**Values of density, formation energy and lattice parameter a for crystals of space group P3m1 that contain selenium**

Listed here are the density, formation energy and lattice parameter a of 9 crystals of space group P3m1 that contain selenium. Each value was computed with PET-OMAD-S+D3(BJ) in UPET.

\begin{tabular}{lrrr}
\hline
crystal & density (g/cm³) & formation energy (eV/atom) & a (Å) \\
\hline
Hg3Te2Se & 8.231 & -0.06 & 4.457 \\
WMoSe2S2 & 7.921 & -0.84 & 3.171 \\
ZnHgSe2 & 7.141 & -0.34 & 4.088 \\
Cd3Te2Se & 5.994 & -0.33 & 4.435 \\
Cd2TeSe & 5.963 & -0.36 & 4.384 \\
Zn3Te2Se & 5.825 & -0.38 & 4.134 \\
Mg2ZnCdSe4 & 4.533 & -0.84 & 4.118 \\
MgZn2SeS2 & 3.982 & -0.97 & 3.875 \\
Mg3Te2Se & 3.801 & -0.88 & 4.390 \\
\hline
\end{tabular}

Hg3Te2Se has the highest density in the table, 8.231 g/cm³. Mg3Te2Se has the lowest density, 3.801 g/cm³. Where the density is higher, the formation energy is mostly higher as well. One exception is WMoSe2S2 against Cd2TeSe. WMoSe2S2 has the higher density (7.921 g/cm³ against 5.963 g/cm³), but its formation energy is lower: -0.84 eV/atom against -0.36 eV/atom. Some of these crystals exist only on paper. Calculations of this kind do not show which ones can be made.